Results for crystals that contain indium: isotopically pure lattice thermal conductivity at 300 K and minimum optical phonon frequency

Calculated values of isotopically pure lattice thermal conductivity at 300 K and minimum optical phonon frequency are given for 8 crystals that contain indium. All calculations were carried out in UPET 0.3.1 at the PET-OMat-S+D3(BJ) level.

| crystal | lattice thermal conductivity at 300 K, single isotopes (W/(m K)) | min. optical phonon at Γ (cm⁻¹) |
|---|---|---|
| Ga4In3Sb7 (R3m) | 7 | 19.73 |
| Ga5InSb6 (P3m1) | 6 | 24.84 |
| Ga4In3P7 (R3m) | 29 | 33.84 |
| InSe (R3m) | 7 | 39.26 |
| AlGaIn2P4 (P-4m2) | 36 | 58.88 |
| Al5InAs6 (C222) | 23 | 61.29 |
| Al2InP2N (Imm2) | 26 | 119.98 |
| YInN2 (P-4m2) | 41 | 128.82 |

A tendency is seen for the isotopically pure lattice thermal conductivity at 300 K to be higher where the minimum optical phonon frequency is higher. One deviation is found for Al5InAs6 and Ga4In3P7. The minimum optical phonon frequency is 61.29 cm⁻¹ for Al5InAs6 and 33.84 cm⁻¹ for Ga4In3P7, while the isotopically pure lattice thermal conductivity at 300 K is 23 W/(m K) and 29 W/(m K), so the isotopically pure lattice thermal conductivity at 300 K of Al5InAs6 is lower despite its higher minimum optical phonon frequency. When the table is divided into the 4 crystals that contain gallium and the rest, mean values of the minimum optical phonon frequency of 34.32 cm⁻¹ and 87.34 cm⁻¹ are found.